**Crystals that contain selenium: band gaps**

This table holds band gaps for 10 crystals that contain selenium. The values come from HSE06 calculations in PySCF. Crystal structures come from a prior relaxation with PBE+D3(BJ). The mean atomic mass is not a calculated result but follows from the formula.

| crystal | structure | band gap (eV) | mean atomic mass (u) |
|---|---|---|---|
| SeS2 | C2 | 2.23 | 47.7 |
| WSe2 | P6_3/mmc | 1.31 | 113.9 |
| Sb3AsSe3 | R3m | 1.28 | 96.7 |
| Hf2Se3S | P3m1 | 1.09 | 104.3 |
| ZrSeS | P3m1 | 1.05 | 67.4 |
| PtSnSe2S2 | Pm | 0.78 | 89.3 |
| In4Se3S | R3m | 0.74 | 91.0 |
| Ga2TeSe | P-6m2 | 0.74 | 86.5 |
| HfPtSe4 | P2/m | 0.56 | 114.9 |
| HfSnSe2S2 | Pm | 0.00 | 86.5 |

No clear trend links band gap and mean atomic mass across these crystals. SeS2 has the largest band gap in the table (2.23 eV), and HfSnSe2S2 has the smallest (0.00 eV). The band gap averages 0.55 eV over the 3 crystals that contain hafnium and 1.16 eV over all others.